This entry covers 10 crystals that contain hafnium. Their mean nearest-neighbour distance and density of states near the Fermi level were calculated with WC, using GPAW. The column of mean atomic mass comes from the formula, not from the calculations.

| crystal | structure | mean nearest-neighbour distance (Å) | DOS within 0.2 eV of the Fermi level (states/eV per atom) | mean atomic mass (u) |
|---|---|---|---|---|
| HfCu | CsCl type | 2.7745 | 1.5 | 121.02 |
| HfTaC | P3m1 | 2.2148 | 0.9 | 123.82 |
| HfWB | P3m1 | 2.2301 | 0.8 | 124.38 |
| HfWSi | P3m1 | 2.5521 | 0.5 | 130.14 |
| Hf2Au | I4/mmm | 2.9495 | 0.4 | 184.65 |
| Hf4Al2CN | P-3m1 | 2.4164 | 0.4 | 99.24 |
| ZrHfN2 | P4/mmm | 2.2640 | 0.3 | 74.43 |
| HfC | rock salt | 2.3112 | 0.1 | 95.25 |
| HfB2 | P6/mmm | 2.0398 | 0.1 | 66.70 |
| HfC | P6_3/mmc | 2.2098 | 0.1 | 95.25 |

A higher density of states near the Fermi level usually goes with a higher mean atomic mass here. This is a tendency, not a strict rule. HfCu has a higher density of states near the Fermi level than Hf2Au, at 1.5 states/eV per atom against 0.4 states/eV per atom. Yet its mean atomic mass is lower, at 121.02 u against 184.65 u.